### Computed density and maximum zone-centre phonon frequency without LO shift for crystals that contain aluminium

Calculated values of the density and maximum zone-centre phonon frequency without LO shift for 16 crystals that contain aluminium are summarized below. The calculations used PBEsol as implemented in VASP 6.6.1.

```
crystal             structure  density (g/cm³)  max. phonon at Γ, no LO shift (cm⁻¹)
AlB4N5                    R3m             3.45                                1245.5
LaAlSe3      cubic perovskite             5.76                                 321.5
Al2PN                  P4/mmm             3.31                                 545.6
AlGa2In3As6             P-4m2             5.24                                 355.0
YScAlN3                  I4mm             4.81                                 751.0
AlB2SbP2                I-4m2             3.90                                 647.6
Al5Ru                    Pmmm             4.38                                 424.2
YSc2AlN4                   Pm             4.05                                 682.1
Nb3AlCu2               P4/mmm             7.93                                 317.3
AlPd3              Cu3Au type            10.09                                 239.8
AlSbN2                 Pmc2_1             4.57                                 770.3
Nb3AlRu2               P4/mmm             8.83                                 304.0
NbAlO4                  P-4m2             5.23                                 735.7
Al3BSb4                 P-4m2             4.57                                 493.8
TaAl2                  I4/mmm             7.94                                 302.6
YAlN2                   P-6m2             4.33                                 650.6
```

- The highest density in the table belongs to AlPd3 (10.09 g/cm³), and the lowest to Al2PN (3.31 g/cm³).
- Crystals with a higher density tend to have a lower maximum zone-centre phonon frequency without LO shift, although the trend is not strict.
- An example that departs from the trend is AlSbN2. Its density of 4.57 g/cm³ lies above the 3.31 g/cm³ of Al2PN, yet its maximum zone-centre phonon frequency without LO shift is higher: 770.3 cm⁻¹ against 545.6 cm⁻¹.
- The tendency likewise fails for YScAlN3 and AlB2SbP2. At 4.81 g/cm³, the density of YScAlN3 is higher than the 3.90 g/cm³ of AlB2SbP2, while its maximum zone-centre phonon frequency without LO shift, at 751.0 cm⁻¹, is higher than that of AlB2SbP2 (647.6 cm⁻¹).